**A table of outward shift of the neighbours, defect formation energy and maximum shift of a host atom for point defects in crystals that contain selenium**

The outward shift of the neighbours, defect formation energy and maximum shift of a host atom of 8 point defects in crystals that contain selenium fill the table below. None of these numbers is measured. SevenNet computes them all with SevenNet-l3i5.

| crystal | crystal structure | defect | mean outward shift of neighbours (Å) | defect formation energy (eV) | max. shift of a host atom (Å) |
|---|---|---|---|---|---|
| Zn6SeS5 | P3m1 | S vacancy (site 5 of 5), cell of 35 atoms | -0.270 | 3.9 | 0.61 |
| Zn3Te2Se | Cmc2_1 | Te vacancy (site 2 of 2), cell of 23 atoms | 0.025 | 2.7 | 1.29 |
| Zn2SeS | P3m1 | Zn vacancy (next to 1 S and 3 Se), −3% biaxial strain in the (0001) plane, cell of 35 atoms | -0.260 | 2.6 | 0.35 |
| GaSe | – | Se vacancy, sheet, cell of 35 atoms | 0.351 | 2.1 | 0.36 |
| Mg4TeSeS2 | P3m1 | Te-on-Se antisite, cell of 32 atoms | 0.137 | 1.0 | 0.15 |
| Zn4Te2SeS | Cm | Te-on-S antisite, cell of 32 atoms | 0.225 | 0.6 | 0.23 |
| ZrHfSe4 | – | Zr-on-Hf antisite, sheet, cell of 36 atoms | 0.024 | 0.1 | 0.02 |
| Hg2SeS | P3m1 | Se-on-S antisite, cell of 36 atoms | 0.086 | -0.2 | 0.09 |

Where the defect formation energy is higher, the maximum shift of a host atom tends to be larger too. Compare the S vacancy in Zn6SeS5 with the Te vacancy in Zn3Te2Se. The defect formation energy is higher for the S vacancy in Zn6SeS5, 3.9 eV against 2.7 eV, and still the maximum shift of a host atom of the S vacancy in Zn6SeS5 is smaller: 0.61 Å against 1.29 Å. Between the Se-on-S antisite in Hg2SeS, at -0.2 eV, and the S vacancy in Zn6SeS5, at 3.9 eV, lie the defect formation energies of all the other crystals.